**Computed band gap and effective hole mass of selected crystals that contain sulfur**

Calculations with r2SCAN+D3(BJ)-ATM in the unnamed code were carried out for 10 crystals that contain sulfur, and the resulting band gap and effective hole mass are collected below. Prior to these calculations, the structures had been relaxed with PBE+D3(BJ). Unlike the other values, the mean atomic mass was not calculated but taken from the formula.

| crystal | structure | band gap (eV) | hole mass (mₑ) | mean atomic mass (u) |
|---|---|---|---|---|
| Li3Al2GaS6 | C2 | 2.46 | 0.60 | 28.07 |
| Li3AlGa2S6 | C2 | 2.09 | 0.52 | 31.63 |
| Mo3Se2S4 | Cm | 0.84 | 0.73 | 63.78 |
| Ga8Se5S3 | P3m1 | 1.32 | 0.34 | 65.55 |
| Sn3Se2S4 | P-1 | 1.14 | 0.72 | 71.37 |
| WMo3Se3S5 | Cm | 0.85 | 0.74 | 72.41 |
| Mo4TeSe4S3 | Cm | 0.69 | 0.92 | 76.96 |
| HfPt2S6 | C2/m | 0.99 | 1.13 | 84.56 |
| Sb4Te3S3 | Cm | 0.59 | 0.22 | 96.60 |
| Hf3Se5S | Cm | 0.68 | 0.34 | 106.93 |

Within this set, the effective hole mass cannot be inferred from the band gap, as no clear relation between them is seen.

These results do not show that every crystal listed can be made. Some of them exist only on paper.